Crystals of space group P-4m2 that contain tellurium: computed elastic constant C44, lattice parameter a and transverse speed of sound

We calculate the elastic constant C44, lattice parameter a and transverse speed of sound of 15 crystals of space group P-4m2 that contain tellurium with MACE-MPA-0, using MACE, and collect the results in the table below.

| crystal | C44 (GPa) | a (Å) | transverse speed of sound (km/s) |
|---|---|---|---|
| CuHgTeS | 7 | 4.118 | 1.1 |
| Cs2K3AgTeO2 | 8 | 5.811 | 1.7 |
| Cs2K3CuTeO2 | 6 | 5.825 | 1.6 |
| TlCuTe2 | 11 | 4.532 | 1.3 |
| Zr2GaBiTe2 | 54 | 4.025 | 2.4 |
| CdHgTeS | 18 | 4.452 | 1.4 |
| MgZn2HgTe4 | 22 | 4.508 | 1.7 |
| ZnHgTeS | 11 | 4.267 | 1.4 |
| Ga3CuP2Te2 | 36 | 4.048 | 2.4 |
| MgZn2CdTe4 | 21 | 4.502 | 1.8 |
| MgFeTe2 | 19 | 4.467 | 1.8 |
| Al3CuP2Te2 | 35 | 4.062 | 2.7 |
| Zr2AlBiTe2 | 55 | 4.010 | 2.5 |
| Mg4Te3Se | 18 | 4.489 | 1.9 |
| Cs2K3NaTeO2 | 6 | 5.740 | 1.6 |

Crystals with a larger lattice parameter a mostly have a lower elastic constant C44. MgZn2HgTe4 departs from this tendency. Its lattice parameter a is larger than that of CuHgTeS (4.508 Å against 4.118 Å), but its elastic constant C44 is higher (22 GPa against 7 GPa). The 3 crystals that contain potassium have a mean lattice parameter a of 5.792 Å, and the others have one of 4.290 Å. Close values of the lattice parameter a (4.118 Å for CuHgTeS, 4.062 Å for Al3CuP2Te2) do not bring close values of the elastic constant C44, which are 7 GPa and 35 GPa.